Values of densities obtained for crystals of the Cu3Au type

Using the unnamed code with PBEsol, the densities were computed for 11 crystals of the Cu3Au type. The table below summarises the results. The mean atomic mass did not come from the calculations. It was obtained directly from the formula of each crystal.

```
crystal,mean atomic mass (u),density (g/cm³)
Pt3Sn,176.0,18.2
VPt3,159.0,18.2
La3Tl,155.3,8.4
In3Sb,116.6,7.3
BaRu3,110.1,10.9
MnSn3,102.8,8.2
YPd3,102.0,10.2
TiRh3,89.1,10.8
Ca3Pb,81.9,4.4
TiSi3,33.0,4.0
ScAl3,31.5,3.1
```

On the whole, where the density was higher, the mean atomic mass was higher too. Compared with In3Sb, TiRh3 had a higher density, 10.8 g/cm³ against 7.3 g/cm³, and yet a lower mean atomic mass, 89.1 u against 116.6 u, contrary to the tendency. The lower density of In3Sb compared with TiRh3 came from packing, not mass. Its atoms took up more room (26.4 Å³ against 13.7 Å³), while their mean mass was in fact the higher.